**Computed values of substitution energy, distance to the site's neighbours and change in volume per atom for iodine-doped crystals**

The following table contains calculated substitution energy, distance to the site's neighbours and change in volume per atom for 14 iodine-doped crystals. The calculations used SevenNet-0 as implemented in SevenNet 0.13.0.

```
crystal	crystal structure	defect	substitution energy (eV)	mean distance to neighbours (Å)	change in volume (%)
NbPbS2	P6_3/mmc	I-doped, cell of 32 atoms	1.1	2.7562	1.9
Zn5Se2S3	R3m	I-doped, cell of 30 atoms	0.8	2.7511	3.2
Pb2SeS	R-3m	I-doped, cell of 28 atoms	-0.1	3.3384	2.4
MgZn4Se4S	R3m	I-doped, cell of 30 atoms	0.6	2.8132	1.9
Mo3Te4	R-3	I-doped, cell of 28 atoms	-0.2	2.7802	1.0
MgZn5Te6	Cm	I-doped, cell of 24 atoms	-0.2	2.9141	0.6
ZnCdSe2	P3m1	I-doped, cell of 36 atoms	0.3	2.9076	1.4
MgCdTe2	P-4m2	I-doped, cell of 32 atoms	-0.2	3.0372	0.5
CdS	P6_3mc	I-doped, cell of 48 atoms	0.1	2.9728	1.7
Cd3TeSeS	P3m1	I-doped, cell of 24 atoms	-0.3	3.0257	0.5
Li2Se	antifluorite	I-doped, cell of 48 atoms	0.6	2.9304	3.1
Se	P3_121	I-doped, −1% biaxial strain in the (0001) plane, cell of 27 atoms	0.0	2.8710	3.5
SnPb4Se5	R-3m	I-doped, cell of 40 atoms	0.0	3.3180	1.6
AgBiTe2	R-3m	I-doped, cell of 28 atoms	-0.3	3.2730	0.9
```

For the 5 crystals that contain tellurium, the substitution energy averages −0.2 eV. The remaining crystals average 0.4 eV. A higher substitution energy tends to accompany a larger change in volume per atom, though not in every case. I-doped NbPbS2 and I-doped Se are one exception. I-doped NbPbS2 has the higher substitution energy of the two, 1.1 eV compared with 0.0 eV, while its change in volume per atom, 1.9 %, is smaller than that of I-doped Se, 3.5 %.